**Films with (10-10) faces: minimum direct gap and electron affinity**

The table lists the minimum direct gap and electron affinity of 9 films with (10-10) faces, all calculated with HSE06@PBE in GPAW 26.7.0. The calculations used structures previously relaxed with PBEsol.

```
crystal            crystal structure                    film  minimum direct gap (eV)  electron affinity (eV)
MgSe(10-10)                 wurtzite                  11.0 Å                    3.589                    3.29
AlN(10-10)                         –  8 Å, Al at the surface                    3.916                    2.73
AlGa3In2N6(10-10)               P31m                  14.8 Å                    2.397                    3.87
SiC(10-10)                  wurtzite         5.3 Å, H-capped                    4.577                    1.24
CsRbCl2(10-10)                 P-3m1                  16.0 Å                    5.889                    1.47
BaCa2F6(10-10)                 P-3m1                   3.5 Å                    7.934                    1.76
ZnSe(10-10)                 wurtzite                   6.9 Å                    2.861                    3.48
ZrSiC2(10-10)                 P6_3mc                  14.3 Å                    0.893                    2.80
BaP2C(10-10)                    R-3m                   4.5 Å                    1.956                    2.73
```

In most cases, a larger electron affinity went with a smaller minimum direct gap. One counterexample was MgSe(10-10), whose electron affinity of 3.29 eV was larger than that of BaP2C(10-10), at 2.73 eV. Its minimum direct gap, 3.589 eV, was nevertheless larger than the 1.956 eV found for BaP2C(10-10). Of the crystals in the table, BaCa2F6(10-10) had the largest minimum direct gap, at 7.934 eV, and ZrSiC2(10-10) the smallest, at 0.893 eV.